The following 13 crystals that contain lead are shown with band gaps. The calculations used LDA and were run in ABINIT. The crystal structures used here were relaxed beforehand with rev-vdW-DF2. The mean atomic mass was not calculated with the other values. It is taken from the formula.

| crystal | structure | mean atomic mass (u) | band gap (eV) |
|---|---|---|---|
| PbF2 | Pnma | 81.7 | 4.17 |
| PbBr2 | R-3m | 122.3 | 2.32 |
| PbZrO3 | P4mm | 69.3 | 2.15 |
| SnPbBr4 | R-3m | 107.6 | 1.98 |
| SnPb3I8 | P3m1 | 146.3 | 1.85 |
| PbO | P4/nmm | 111.6 | 1.25 |
| PbSe | P6_3/mmc | 143.1 | 1.03 |
| SnPbO3 | P4mm | 74.8 | 0.91 |
| Pb2SeS | Amm2 | 131.4 | 0.65 |
| SnPbO2 | P4/nmm | 89.5 | 0.64 |
| PbSe | rock salt | 143.1 | 0.26 |
| PbP | P-3m1 | 119.1 | 0.00 |
| BePbTeS | R3m | 94.0 | 0.00 |

For band gap, Pb2SeS and SnPbO2 are close, at 0.65 eV and 0.64 eV. For mean atomic mass they are far apart, at 131.4 u and 89.5 u. Sorting these crystals by band gap gives no clear order in mean atomic mass.